# Mean nearest-neighbour distance and formation energy across crystals that contain silver

Using GPAW 26.7.0 with r2SCAN, the mean nearest-neighbour distance and formation energy were calculated for 10 crystals that contain silver, and the results are collected below.

```
crystal	structure	mean nearest-neighbour distance (Å)	formation energy (eV/atom)
AgMo	Cmme	2.69	0.27
CuAg3Sn2	Immm	2.80	0.11
Cu3Ag3Sn2	R3m	2.73	0.11
NaAlAg3	P6/mmm	2.77	-0.03
AgAu2	CdI2 type	2.90	-0.05
MgAlAg2	Heusler	2.80	-0.16
In3AgAs2Te2	P-4m2	2.70	-0.38
TiAlAgTe4	I-4	2.65	-0.48
AlGaAg2S4	I-4	2.34	-0.79
Cs2AgSbCl6	Fm-3m	2.88	-1.52
```

Within this set, the mean nearest-neighbour distance shows no consistent dependence on the formation energy. Among the crystals listed, AgMo has the highest formation energy (0.27 eV/atom) and Cs2AgSbCl6 the lowest (-1.52 eV/atom).